# Screening results: phonon-limited resistivity at 300 K, density of states near the Fermi level and electron–phonon coupling constant for crystals of three elements

Using ABINIT with PBEsol, we computed the phonon-limited resistivity at 300 K, density of states near the Fermi level and electron–phonon coupling constant for a set of 6 crystals of three elements, listed in the table that follows. The mean atomic mass listed for each crystal is fixed by its formula and is not an outcome of the calculations.

```
crystal                resistivity from phonons at 300 K (μΩ cm)  DOS within 0.2 eV of the Fermi level (states/eV per atom)  mean atomic mass (u)  electron–phonon coupling λ
Sc3InO (Pm-3m)                                              26.4                                                       0.63                  53.1                         0.3
Sc3GaO (Pm-3m)                                              26.6                                                       0.58                  44.1                         0.3
Sc3InN (Pm-3m)                                              19.6                                                       0.46                  52.7                         0.2
ZnNiSb (half-Heusler)                                        7.5                                                       0.37                  81.9                         0.3
PtRhSi (half-Heusler)                                        3.3                                                       0.32                 108.7                         0.2
Mg3InC (Pm-3m)                                               9.9                                                       0.32                  39.9                         0.3
```

As a rule, though not without exceptions, a crystal with a higher phonon-limited resistivity at 300 K in this table also has a higher density of states near the Fermi level. Compare Sc3GaO with Sc3InO: the phonon-limited resistivity at 300 K is higher for Sc3GaO (26.6 μΩ cm against 26.4 μΩ cm), while the density of states near the Fermi level is lower (0.58 states/eV per atom against 0.63 states/eV per atom). The mean density of states near the Fermi level is 0.56 states/eV per atom among the 3 crystals that contain scandium and 0.34 states/eV per atom among the rest.